### Calculated formation energy and minimum direct gap for crystals that contain aluminium

This table holds the formation energy and minimum direct gap of 15 crystals that contain aluminium. The numbers come from r2SCAN calculations run in VASP 6.6.1. The mean atomic mass is taken from the formula. It is not a result of the calculations.

```
crystal	formation energy (eV/atom)	minimum direct gap (eV)	mean atomic mass (u)
Al5In3Sb8 (P3m1)	-0.225	0.67	91
AlIn3As2N2 (C2)	-0.351	0.30	69
AlIn5As2P4 (P3m1)	-0.407	0.91	73
AlGa4P5 (Imm2)	-0.565	1.99	46
Al2GaIn3N6 (P3m1)	-0.620	0.58	46
Al4AsP3 (Cm)	-0.715	2.06	34
AlGaIn2S6 (P1)	-0.877	1.99	52
ScAlIn2N4 (I-4)	-0.915	2.29	45
ScAl2InN4 (P2/m)	-1.163	2.34	34
YAl2GaN4 (P3m1)	-1.272	2.67	34
ScAlN2 (R3m)	-1.640	3.56	25
Zn2AlIn3O8 (R-3m)	-2.019	2.29	45
Sc5AlN6 (P4/mmm)	-2.025	0.40	28
Mg3Al2SnO8 (Cm)	-2.883	3.72	27
Lu2YAlO6 (R-3)	-3.625	4.63	56
```

- The minimum direct gap spans from 0.30 eV for AlIn3As2N2 to 4.63 eV for Lu2YAlO6.
- Crystals with a higher formation energy tend to have a smaller minimum direct gap.
- Take Al4AsP3 and Sc5AlN6. The formation energy of Al4AsP3 is higher (-0.715 eV/atom vs. -2.025 eV/atom), but its minimum direct gap is larger (2.06 eV vs. 0.40 eV). This goes against the trend.
- Compare Zn2AlIn3O8 and Sc5AlN6. The formation energy is nearly equal (-2.019 eV/atom and -2.025 eV/atom). The minimum direct gap, however, is 2.29 eV and 0.40 eV.
- Of the crystals listed, 3 contain oxygen. Their minimum direct gap averages 3.55 eV, against 1.65 eV for the others.